**Calculated density and minimum optical phonon frequency of crystals of space group P4/mmm that contain oxygen**

The following table holds the density and minimum optical phonon frequency of 12 crystals of space group P4/mmm that contain oxygen. All values come from calculations with MACE-MPA-0+D3(BJ) in MACE.

| crystal | density (g/cm³) | min. optical phonon at Γ (cm⁻¹) |
|---|---|---|
| KScZr2O6 | 4.347 | -316 |
| KScHf2O6 | 6.722 | -313 |
| LuAl2BiO6 | 8.677 | -257 |
| Ca2ZrPbO6 | 5.394 | -239 |
| ZrAl2PbO6 | 7.223 | -223 |
| Mg2TaAlO6 | 5.161 | -185 |
| BaHfAl2O6 | 7.282 | -180 |
| Ta2AgBiO7 | 8.039 | -170 |
| SrTi2SnO6 | 5.473 | -163 |
| Ba2CaTi3O9 | 5.371 | -153 |
| Sr2HfPbO6 | 7.457 | -87 |
| BaSr2Zr3O9 | 5.480 | -66 |

We find no clear connection between the density and the minimum optical phonon frequency here. In this table, a negative frequency stands for an imaginary one. An imaginary frequency shows that the structure is not stable in this form.